### Volume per atom and density for a set of crystals that contain indium

In this exercise we work with 8 crystals that contain indium, whose volume per atom and density were computed at the MACE-MPA-0 level in MACE 0.3.16. Unlike the other columns, the mean atomic mass comes from the chemical formula, not from the calculations.

| crystal | structure | volume per atom (Å³) | mean atomic mass (u) | density (g/cm³) |
|---|---|---|---|---|
| AlIn3N4 | Pm | 14.6 | 53.4 | 6.083 |
| In2AsN | R3m | 22.3 | 79.6 | 5.920 |
| In5Bi2P3 | I-4m2 | 31.4 | 108.5 | 5.733 |
| AlInCu2O4 | P2/m | 12.3 | 41.6 | 5.630 |
| Al2GaIn2Sb5 | Imm2 | 32.2 | 96.2 | 4.966 |
| AlInP2 | R-3m | 18.6 | 50.9 | 4.559 |
| Al3GaInAs5 | R3m | 24.6 | 64.0 | 4.329 |
| Al3InAsP3 | Pmm2 | 22.7 | 45.5 | 3.325 |

Reading down the column, Al2GaIn2Sb5 has the largest volume per atom, 32.2 Å³, and AlInCu2O4 the smallest, 12.3 Å³. If the rows are compared pairwise, the one with the larger volume per atom usually also has the higher mean atomic mass. Against the tendency, Al3InAsP3 combines a larger volume per atom than AlIn3N4 (22.7 Å³ against 14.6 Å³) with a mean atomic mass that is lower (45.5 u against 53.4 u).